# Results table: electron affinity, minimum direct gap and surface energy of films with (110) faces

Below are 8 films with (110) faces with their electron affinity, minimum direct gap and surface energy, as calculated using the unnamed plane-wave code with r2SCAN.

\begin{tabular}{lrrrrr}
\hline
crystal & crystal structure & film & electron affinity (eV) & minimum direct gap (eV) & surface energy (J/m²) \\
\hline
SiO2(110) & rutile & 14.8 Å & 3.46 & 4.8 & 1.43 \\
TaBO4(110) & I4\_1/amd & 13.2 Å & 4.54 & 3.8 & 1.80 \\
HgTe(110) & zinc blende & 14.0 Å & 4.48 & 0.6 & 0.15 \\
ZnBeTe2(110) & I-42d & 4.1 Å & 2.78 & 3.0 & 0.29 \\
MgSiP2(110) & I-42d & 12.2 Å & 4.23 & 1.4 & 0.90 \\
Ga2GeTe(110) & I-42d & 4.2 Å & 3.86 & 1.5 & 0.49 \\
HfO2(110) & P4\_2/mnm & 6.9 Å & 3.25 & 4.5 & 0.99 \\
Sr2ZnAsP(110) & Cmc2\_1 & 8.2 Å & 1.66 & 1.4 & 0.89 \\
\hline
\end{tabular}

Crystals with a larger minimum direct gap mostly have a higher surface energy as well, though not in every case. Compare ZnBeTe2(110) with MgSiP2(110). The minimum direct gap of ZnBeTe2(110) is larger (3.0 eV against 1.4 eV), yet its surface energy (0.29 J/m²) is lower than that of MgSiP2(110) (0.90 J/m²). For the 3 entries that contain tellurium, the mean surface energy comes to 0.31 J/m². For the rest it is 1.20 J/m².